Results for mean nearest-neighbour distance and band gap of crystals of space group Pm that contain oxygen

Below, 18 crystals of space group Pm that contain oxygen are listed together with their mean nearest-neighbour distance and band gap, which were obtained from PBEsol calculations in GPAW.

| crystal | mean nearest-neighbour distance (Å) | band gap (eV) |
|---|---|---|
| NaAuH2O2 | 1.45 | 0.00 |
| Ag2H2SO | 1.54 | 0.00 |
| Ag2H2SeO | 1.57 | 0.00 |
| Ag2TeH2O | 1.62 | 0.00 |
| HfTiV2O8 | 1.83 | 0.00 |
| Hf2TiVO8 | 1.87 | 0.15 |
| Zn3CdSO3 | 2.03 | 0.20 |
| Zn3CdO4 | 1.99 | 0.25 |
| ZnSnO2 | 2.00 | 0.69 |
| TaNb2PO10 | 1.76 | 1.40 |
| TaNbP2O8 | 1.80 | 1.66 |
| MgGeO2 | 1.92 | 1.76 |
| HfSiGeSnO8 | 1.91 | 1.93 |
| Ta2NbSbO10 | 1.87 | 1.98 |
| BaTiO3 | 2.08 | 2.04 |
| CaZrTiPbO6 | 2.01 | 2.81 |
| HfTi2GeO8 | 1.84 | 2.92 |
| Zr3HfO8 | 2.08 | 4.26 |

Crystals with a larger band gap tend to have a larger mean nearest-neighbour distance as well. One exception is given by HfTi2GeO8, whose band gap (2.92 eV) is larger than that of Zn3CdSO3 (0.20 eV) while its mean nearest-neighbour distance (1.84 Å) is smaller than that of Zn3CdSO3 (2.03 Å). Averaged over the 4 crystals that contain hydrogen, the band gap is 0.00 eV, while the remaining crystals average 1.57 eV.